Calculated values of band gaps: crystals of space group Cc

The table lists the band gaps of 12 crystals of space group Cc, calculated with r2SCAN in VASP. These calculations start from structures that had already been relaxed with PBE. No calculation is needed for the mean atomic mass, which is determined by the formula.

<table>
<tr><th>crystal</th><th>mean atomic mass (u)</th><th>band gap (eV)</th></tr>
<tr><td>ZnCdHgTe3</td><td>127</td><td>0.60</td></tr>
<tr><td>NbBiO5</td><td>55</td><td>0.97</td></tr>
<tr><td>GeO2</td><td>35</td><td>3.99</td></tr>
<tr><td>Au2PbS3</td><td>116</td><td>0.45</td></tr>
<tr><td>BiSbTe3</td><td>143</td><td>0.40</td></tr>
<tr><td>In2Se3</td><td>93</td><td>0.98</td></tr>
<tr><td>NbSbO5</td><td>42</td><td>2.55</td></tr>
<tr><td>GeSeS</td><td>61</td><td>2.32</td></tr>
<tr><td>NbAsO5</td><td>35</td><td>2.36</td></tr>
<tr><td>Na3WN3</td><td>42</td><td>2.05</td></tr>
<tr><td>PdPtSi2</td><td>89</td><td>0.00</td></tr>
<tr><td>SiO2</td><td>20</td><td>6.17</td></tr>
</table>

Where the band gap is larger, the mean atomic mass is usually lower, although the relation is not strict. The tendency does not hold for ZnCdHgTe3 and PdPtSi2. Although ZnCdHgTe3 has a larger band gap (0.60 eV, against 0.00 eV for PdPtSi2), its mean atomic mass of 127 u is higher than the 89 u of PdPtSi2. SiO2 has the largest band gap in the table, at 6.17 eV, while PdPtSi2 has the smallest, at 0.00 eV. The band gap shows no steady trend through NbAsO5 2.36 eV, NbSbO5 2.55 eV, NbBiO5 0.97 eV, where a single element is exchanged for the next one down the group. Among the 5 crystals that contain oxygen, the band gap averages 3.21 eV. Among the remaining crystals it averages 0.97 eV.